Calculated volume per atom and elastic constant C11 of crystals with the fluorite structure

We start with a table of 19 crystals with the fluorite structure. Its columns show the volume per atom and elastic constant C11, each calculated with VASP at the PBE level.

| crystal | volume per atom (Å³) | C11 (GPa) |
|---|---|---|
| NiCu2 | 13.810 | 123 |
| BaBr2 | 38.966 | 44 |
| BaI2 | 48.360 | 37 |
| AgSn2 | 26.276 | 70 |
| SrCl2 | 29.181 | 67 |
| SrF2 | 16.808 | 116 |
| SiGe2 | 20.032 | 60 |
| ErH2 | 11.919 | 106 |
| FeCu2 | 14.608 | 95 |
| CoCu2 | 14.124 | 107 |
| SrI2 | 43.784 | 47 |
| BaCl2 | 33.913 | 51 |
| TiAl2 | 19.943 | 82 |
| ZrS2 | 20.463 | 211 |
| TiO2 | 9.420 | 590 |
| AuSb2 | 27.096 | 81 |
| ZrO2 | 11.173 | 516 |
| CeO2 | 13.592 | 332 |
| CaH2 | 13.347 | 94 |

Of the crystals in the table, BaI2 has the largest volume per atom, at 48.360 Å³, and TiO2 has the smallest, at 9.420 Å³. The volume per atom and the elastic constant C11 tend to move in opposite directions in this table, although not without exception.

Not every pair follows this. The elastic constant C11 of ZrS2 (211 GPa) is higher than that of CaH2 (94 GPa), even though ZrS2 has a larger volume per atom, 20.463 Å³ against 13.347 Å³. The same thing happens with NiCu2 and ErH2. Although NiCu2 has a larger volume per atom than ErH2 (13.810 Å³ versus 11.919 Å³), its elastic constant C11 is higher (123 GPa versus 106 GPa). Only one element differs along the series BaCl2 33.913 Å³, BaBr2 38.966 Å³, BaI2 48.360 Å³, each time taking the next element down the same group, and each step brings a rise in the volume per atom.

PBE usually gives volumes slightly larger than measured ones, and so densities that are slightly too low.